## Results for films with (001) faces: work function and density of states near the Fermi level

Listed below are the work function and density of states near the Fermi level of 7 films with (001) faces, as calculated with LDA using SIESTA. Structural relaxation was carried out with PBEsol before the calculations reported here.

| crystal | crystal structure | film | work function (eV) | DOS within 0.2 eV of the Fermi level (states/eV per atom) |
|---|---|---|---|---|
| WMo2(001) | Cmcm | 4.4 Å | 4.429 | 0.95 |
| NbH(001) | I4/mmm | 9.8 Å | 3.515 | 0.95 |
| CoRu(001) | Cmcm | 11.7 Å | 5.183 | 1.53 |
| CuAsS(001) | Pnma | 8.1 Å | 4.988 | 0.53 |
| PtSi(001) | Pnma | 8.9 Å | 4.883 | 0.43 |
| Ir(001) | fcc | 9.6 Å | 5.679 | 1.03 |
| ZrN(001) | rock salt | 13.7 Å | 2.426 | 0.29 |

Of the crystals listed, Ir(001) has the largest work function (5.679 eV) and ZrN(001) the smallest work function (2.426 eV). In general, a larger work function is accompanied by a higher density of states near the Fermi level. Counter to this tendency, the density of states near the Fermi level of PtSi(001) (0.43 states/eV per atom) is lower than that of NbH(001) (0.95 states/eV per atom), even though the work function of PtSi(001) is larger (4.883 eV vs 3.515 eV).